This table covers 8 crystals of space group P-6 that contain germanium. The columns give density of states near the Fermi level, density, lattice parameter c and mean nearest-neighbour distance, calculated with PBEsol using Quantum ESPRESSO.

| crystal | DOS within 0.2 eV of the Fermi level (states/eV per atom) | density (g/cm³) | c (Å) | mean nearest-neighbour distance (Å) |
|---|---|---|---|---|
| Ni6SiGe2 | 0.4 | 8.62 | 2.777 | 2.342 |
| Ni3Pd3Si2Ge | 0.2 | 9.14 | 3.465 | 2.367 |
| TaCo6SiGe | 1.1 | 10.25 | 2.643 | 2.379 |
| TaNi6SiGe | 0.5 | 9.98 | 2.680 | 2.389 |
| Ti3Co3SiGe2 | 0.8 | 6.99 | 3.727 | 2.396 |
| Pt6SiGe2 | 0.2 | 16.61 | 3.493 | 2.461 |
| TaPt6SiGe | 0.3 | 17.38 | 3.322 | 2.511 |
| TaIr6SiGe | 0.7 | 18.61 | 2.782 | 2.571 |

Of all entries, TaIr6SiGe has the highest density (18.61 g/cm³). Ti3Co3SiGe2 has the lowest (6.99 g/cm³). On the whole, the density follows the mean nearest-neighbour distance upward. One exception involves Ti3Co3SiGe2 and Ni3Pd3Si2Ge. Of the two, Ti3Co3SiGe2 has the larger mean nearest-neighbour distance, 2.396 Å to 2.367 Å. Its density, at 6.99 g/cm³, is lower than the 9.14 g/cm³ of Ni3Pd3Si2Ge. The 3 crystals that contain nickel have a mean density of 9.25 g/cm³. The others average 13.97 g/cm³.